**Results for crystals of space group P6/mmm: volume per atom and density**

The following 17 crystals of space group P6/mmm were calculated with PBE in the unnamed code. The table gives their volume per atom and density.

| crystal | volume per atom (Å³) | density (g/cm³) |
|---|---|---|
| Na2Be | 21.3 | 1.43 |
| Ca | 42.8 | 1.56 |
| CdS5 | 24.8 | 3.04 |
| ZnBe2Se3 | 28.4 | 3.12 |
| SiC | 10.3 | 3.22 |
| AlIn2As2P | 37.6 | 3.22 |
| Al2Co | 15.8 | 3.95 |
| Si5Ge2 | 16.8 | 4.04 |
| Zn5O | 22.3 | 4.26 |
| BaAl2B4 | 12.9 | 4.31 |
| Cs2Ru | 36.3 | 5.59 |
| Yb2I | 39.8 | 6.58 |
| MoH3 | 5.9 | 6.95 |
| Os2SbI5 | 33.3 | 7.08 |
| HgSe2 | 25.4 | 7.83 |
| Nb5O | 16.9 | 7.88 |
| WC | 14.0 | 11.60 |

Ca shows the largest volume per atom in the table (42.8 Å³). The smallest volume per atom belongs to MoH3 (5.9 Å³). Knowing the density of a crystal here says little about its volume per atom. The relation used here is density = 1.6605 × (mean atomic mass in u) / (volume per atom in Å³), with the density in g/cm³. With density values of 6.95 g/cm³ and 7.08 g/cm³, MoH3 and Os2SbI5 are close in density. Their volume per atom values, 5.9 Å³ and 33.3 Å³, are not. Compared with measurement, PBE usually gives slightly larger volumes and correspondingly slightly lower densities.